The table lists the electron affinity and ionisation energy of 7 films with (001) faces, calculated with PBEsol in SIESTA 5.4.2. All crystal structures had been relaxed with another method, r2SCAN, before these runs.

```
crystal       crystal structure    film  electron affinity (eV)  ionisation energy (eV)
Ta2O5(001)                 C2/c   5.4 Å                   4.580                    7.27
HfTiO4(001)                C2/m  19.4 Å                   3.533                    6.67
YWN3(001)                  C2/c   8.7 Å                   3.789                    5.35
MgH2(001)                rutile  18.0 Å                   1.982                    5.20
MgZnO2(001)            I4_1/amd   4.3 Å                   2.932                    4.45
Y2HfO5(001)                Cmcm  10.8 Å                   0.879                    4.37
Sc2AlN3(001)             I4/mmm  19.6 Å                   2.823                    2.89
```

Of all entries, Ta2O5(001) has the highest ionisation energy (7.27 eV) and Sc2AlN3(001) the lowest ionisation energy (2.89 eV). Crystals with a larger electron affinity mostly have a higher ionisation energy as well. Not all crystals follow this. YWN3(001) has a larger electron affinity than HfTiO4(001) (3.789 eV against 3.533 eV) but a lower ionisation energy (5.35 eV against 6.67 eV).